Here are 8 crystals of space group Immm with their volume per atom, Poisson's ratio and Debye temperature. Every value comes from a PET-OMAD-S calculation in UPET.

\begin{tabular}{lrrr}
\hline
crystal & volume per atom (Å³) & Poisson's ratio & elastic Debye temperature (K) \\
\hline
CdPb2TeSe2 & 27.7 & 0.3232 & 176 \\
Cu2Pt & 12.6 & 0.3806 & 268 \\
Hf2TaC3 & 11.7 & 0.2259 & 518 \\
Zr2Hf3N5 & 11.5 & 0.2589 & 529 \\
NiCu2 & 10.9 & 0.3417 & 384 \\
W3GeO8 & 10.7 & 0.3542 & 429 \\
NiW2B2 & 10.2 & 0.2462 & 553 \\
CoW2B2 & 10.1 & 0.2392 & 566 \\
\hline
\end{tabular}

A larger volume per atom usually comes with a lower Debye temperature here, with some exceptions. Compare Hf2TaC3 and NiCu2. The volume per atom of Hf2TaC3 is larger (11.7 Å³ against 10.9 Å³), but its Debye temperature is higher (518 K against 384 K). CdPb2TeSe2 has the largest volume per atom in the table, 27.7 Å³, while CoW2B2 has the smallest, 10.1 Å³.